This data set lists the density, Young's modulus and bulk modulus of 11 crystals that contain oxygen. All values were calculated with rVV10 in the unnamed plane-wave code.

| crystal | structure | density (g/cm³) | Young's modulus (GPa) | bulk modulus (GPa) |
|---|---|---|---|---|
| SeCO | R3m | 2.66 | 12.5 | 9.2 |
| TeCO | R3m | 3.28 | 12.7 | 9.0 |
| SnO | Pnma | 5.65 | 28.6 | 20.1 |
| BaSnO2 | P4mm | 6.28 | 50.1 | 52.9 |
| ZnMoO4 | C2/c | 5.06 | 85.6 | 60.0 |
| PtSeO | P3m1 | 10.18 | 110.9 | 86.3 |
| Pt4SeS3O4 | P3m1 | 9.35 | 115.7 | 80.6 |
| NiO2 | CdI2 type | 5.03 | 116.6 | 79.4 |
| PtSO | P3m1 | 9.08 | 119.1 | 79.9 |
| W3MoO8 | P-6m2 | 9.16 | 150.8 | 110.1 |
| GeSnO4 | Cmmm | 6.27 | 240.9 | 187.6 |

The highest Young's modulus in the table belongs to GeSnO4 (240.9 GPa), and the lowest to SeCO (12.5 GPa). Sorting the table by Young's modulus shows that the bulk modulus is mostly higher where the Young's modulus is higher, though not in every case. The trend does not hold for NiO2 and PtSeO. Although NiO2 has the higher Young's modulus of the two (116.6 GPa versus 110.9 GPa), its bulk modulus of 79.4 GPa is lower than that of PtSeO (86.3 GPa).